The minimum direct gaps below were calculated for 10 crystals of space group P-3m1 with PBEsol, using GPAW. All crystal structures had been relaxed with another method, PBE, before these runs. The mean atomic mass is not a calculated result but follows from the formula. These calculations say nothing about whether each crystal can be made, and some of them have only been proposed on paper.

| crystal | mean atomic mass (u) | minimum direct gap (eV) |
|---|---|---|
| Cs2HfWCl6 | 84.1 | 0.622 |
| BaMg2Sb2 | 85.9 | 1.360 |
| BaMg2Bi2 | 120.8 | 0.433 |
| Zr2TiO6 | 36.3 | 1.998 |
| BaMg2As2 | 67.2 | 1.254 |
| CdPb2Te2Se | 143.5 | 0.604 |
| AlGaCu2O4 | 36.0 | 1.877 |
| Ge2PbTe3 | 122.5 | 0.565 |
| BaMg2P2 | 49.6 | 1.683 |
| LuYAl2O6 | 41.4 | 3.732 |

Mean atomic mass and minimum direct gap mostly run opposite: a higher mean atomic mass usually comes with a smaller minimum direct gap. CdPb2Te2Se goes against this: its mean atomic mass is higher than that of BaMg2Bi2 (143.5 u against 120.8 u), yet its minimum direct gap is larger (0.604 eV against 0.433 eV). Down the group, the minimum direct gap goes up at some steps and down at others: BaMg2P2 1.683 eV, BaMg2As2 1.254 eV, BaMg2Sb2 1.360 eV, BaMg2Bi2 0.433 eV.